Maximum zone-centre phonon frequency without LO shift, Young's modulus and elastic constant C12 of crystals that contain hafnium, calculated values

This brief covers 16 crystals that contain hafnium. Their maximum zone-centre phonon frequency without LO shift, Young's modulus and elastic constant C12, as listed in the table, were calculated with SevenNet-0+D3(BJ) in SevenNet 0.13.0.

```
crystal,"max. phonon at Γ, no LO shift (cm⁻¹)",Young's modulus (GPa),C12 (GPa)
HfPdGe (half-Heusler),179.7,52.4,133.56
SrCaHf2O6 (P4/mmm),817.9,226.9,81.04
Mg2HfGeO6 (R3),679.3,196.6,131.31
Y4HfGe3O14 (R-3m),767.4,236.6,128.43
ZrHfGe2O8 (I-4),740.1,221.4,171.54
Zr3Hf2O10 (R-3m),608.1,260.1,157.77
ZrHfGe2O8 (I-4m2),862.8,213.8,85.80
ZrHf2SnS8 (I-42m),349.0,32.4,93.65
HfSn3SeS7 (P3m1),332.2,46.8,38.01
NaHf2BiO6 (P4/mmm),767.2,187.5,75.26
HfSi6C7 (R3m),871.2,214.5,156.67
HfSi5N8 (F-43m),1143.8,283.7,274.80
Mg2HfSiO6 (R3),703.9,220.5,145.90
Ba2HfPbO6 (P4/mmm),685.0,200.5,64.25
Zr3HfS8 (I-42m),335.1,43.6,87.60
Hf3Se2S4 (P-3m1),331.1,62.4,36.36
```

Young's modulus and maximum zone-centre phonon frequency without LO shift broadly go together in this set, with a higher Young's modulus usually matched by a higher maximum zone-centre phonon frequency without LO shift. The tendency does not hold for Zr3Hf2O10 compared with ZrHfGe2O8 (I-4m2). Although the Young's modulus of Zr3Hf2O10 is higher, 260.1 GPa as opposed to 213.8 GPa, its maximum zone-centre phonon frequency without LO shift of 608.1 cm⁻¹ is lower than the 862.8 cm⁻¹ of ZrHfGe2O8 (I-4m2). The highest maximum zone-centre phonon frequency without LO shift in the table belongs to HfSi5N8 (1143.8 cm⁻¹). The lowest belongs to HfPdGe (179.7 cm⁻¹). Averaged over the 4 crystals that contain sulfur, the maximum zone-centre phonon frequency without LO shift is 336.9 cm⁻¹. For the remaining crystals the mean is 735.5 cm⁻¹.